We calculated effective electron mass and minimum direct gap for 6 crystals that contain zirconium. The method was r2SCAN, and the program was the unnamed code. All structures come from an earlier relaxation with PBE. No calculation was needed for the mean atomic mass. The formula gives it.

| crystal | structure | electron mass (mₑ) | minimum direct gap (eV) | mean atomic mass (u) |
|---|---|---|---|---|
| ZrHfO4 | Pc | 1.68 | 4.36 | 55.6 |
| Sr2ZrHfO6 | P4/mmm | 0.53 | 4.28 | 54.1 |
| SrZrO3 | I4/mcm | 0.69 | 4.24 | 45.4 |
| ZrHfGe2O8 | C222 | 0.55 | 3.36 | 45.2 |
| ZrHfTi2O8 | C222 | 0.86 | 2.57 | 41.1 |
| Zr3Sn3N8 | Imm2 | 0.23 | 1.29 | 53.0 |

The minimum direct gap ranges from 1.29 eV for Zr3Sn3N8 to 4.36 eV for ZrHfO4. The minimum direct gap and the mean atomic mass tend to rise together. The tendency does not hold for ZrHfGe2O8 and Zr3Sn3N8. ZrHfGe2O8 has a larger minimum direct gap (3.36 eV vs. 1.29 eV). Its mean atomic mass is nonetheless lower (45.2 u vs. 53.0 u).